We run r2SCANh calculations in the unnamed plane-wave code on 8 films that contain oxygen and collect their band gap, electron affinity and ionisation energy in the table below. The geometry comes from another method: we relax each crystal structure with PBEsol before computing anything else.

```
crystal	crystal structure	film	band gap (eV)	electron affinity (eV)	ionisation energy (eV)
GaInO3(001)	C2/m	17.7 Å	1.9	5.440	7.32
HfSiO4(010)	Cmmm	9.8 Å	2.5	5.221	7.68
InCuO2(11-20)	R-3m	5.0 Å	1.2	3.747	4.97
HfCdO3(11-20)	R3c	11.0 Å	3.6	3.458	7.09
Cs2CuAuO2(010)	C2/m	5.8 Å	1.8	0.602	2.39
Mg3ZnO4(110)	P4/mmm	10.6 Å	3.9	1.572	5.49
La3YO6(11-20)	P3m1	5.8 Å	3.6	0.771	4.34
VTlO3(010)	Pbcm	11.0 Å	3.7	3.884	7.60
```

Of all these crystals, Cs2CuAuO2(010) shows the lowest ionisation energy at 2.39 eV, while HfSiO4(010) reaches 7.68 eV, the highest ionisation energy here. When the electron affinity goes up, the ionisation energy mostly goes up with it. Take GaInO3(001) and HfSiO4(010). The electron affinity of GaInO3(001) is larger, 5.440 eV against 5.221 eV, but its ionisation energy, 7.32 eV, is lower than that of HfSiO4(010), 7.68 eV.